Listed below are 9 crystals that contain rubidium together with their minimum direct gap and longitudinal speed of sound. The values come from PBEsol calculations performed in VASP.

| crystal | structure | minimum direct gap (eV) | longitudinal speed of sound (km/s) |
|---|---|---|---|
| RbYS2 | R-3m | 2.830 | 4.761 |
| Rb2Hf2O5 | P4/mmm | 1.864 | 4.737 |
| CsRbLiInCl6 | F-43m | 2.907 | 3.468 |
| Rb3BrO | Pm-3m | 0.377 | 3.058 |
| RbTcO4 | I4_1/a | 3.576 | 2.972 |
| RbMgBi | P4/nmm | 0.423 | 2.703 |
| Cs3RbBr4 | Im-3m | 4.184 | 2.540 |
| RbTlBr4 | P2_1/c | 1.113 | 2.126 |
| RbAu3Se2 | P-3m1 | 1.560 | 1.758 |

No clear relation between the minimum direct gap and the longitudinal speed of sound is apparent in this table.